Below are the elastic constant C13, density and mean nearest-neighbour distance of 13 crystals that contain copper. Each value comes from a PET-OMat-S calculation carried out in UPET.

```
crystal     structure  C13 (GPa)  density (g/cm³)  mean nearest-neighbour distance (Å)
K5CuSe3         P-62m       1.38             2.51                                 2.91
NaCu4Se4        P-3m1      12.42             5.52                                 2.48
NaCuSe         P4/nmm      27.48             4.78                                 2.70
FeCuSeO          P3m1      57.93             5.34                                 2.12
CuAg2AuSn2      P-3m1      59.43            10.08                                 2.91
Al6CuPt         P-6m2      62.24             5.40                                 2.53
ZrCuSn2        P4/nmm      66.68             7.99                                 2.82
ZrTiCu         P4/nmm      84.80             6.41                                 2.73
CoCu            P-3m1      93.61             8.98                                 2.46
Co3NiCu3Hg      P-6m2     101.36            10.38                                 2.51
Cu5Pt2           R-3m     111.15            12.76                                 2.59
AlCu8          I4/mmm     119.87             8.19                                 2.57
CoCuW2         P4/mmm     181.31            14.95                                 2.65
```

The elastic constant C13 ranges from 1.38 GPa for K5CuSe3 up to 181.31 GPa for CoCuW2. Crystals with a higher density tend to have a higher elastic constant C13 as well. CuAg2AuSn2 and ZrTiCu provide a counterexample. The density of CuAg2AuSn2 is higher (10.08 g/cm³ against 6.41 g/cm³), but the elastic constant C13 of CuAg2AuSn2 is lower (59.43 GPa against 84.80 GPa). The 4 crystals that contain selenium have a mean elastic constant C13 of 24.80 GPa, against 97.83 GPa for the others.